Calculated band gap and effective hole mass are given for 9 crystals of space group Cm. The calculations were done with PBE in SIESTA 5.4.2. Relaxation of the structures was done beforehand, with PBEsol. The mean atomic mass is not a result of the calculations. It follows from the formula.

| crystal | band gap (eV) | mean atomic mass (u) | hole mass (mₑ) |
|---|---|---|---|
| AlGa3O6 | 2.7 | 33 | 3.44 |
| Y2ZrHfO7 | 4.6 | 51 | 1.74 |
| Cs4ZrHfIBr11 | 2.4 | 100 | 1.21 |
| Sc5InO9 | 3.4 | 32 | 1.20 |
| Si5PbC6 | 0.6 | 35 | 0.52 |
| Zn3CdO4 | 0.5 | 47 | 0.32 |
| Ga5InP6 | 1.5 | 54 | 0.20 |
| Ga7AsP6 | 1.6 | 53 | 0.20 |
| AlGaSbAs | 0.7 | 73 | 0.13 |

Of all entries, the band gap of Y2ZrHfO7 is largest (4.6 eV). That of Zn3CdO4 is smallest (0.5 eV). When the crystals are compared, a larger effective hole mass is usually matched by a larger band gap. One exception is Si5PbC6 compared with Ga7AsP6: Si5PbC6 has the larger effective hole mass of the two (0.52 mₑ against 0.20 mₑ), yet its band gap is smaller (0.6 eV against 1.6 eV).

As a rule, band gaps from PBE are smaller than measured ones.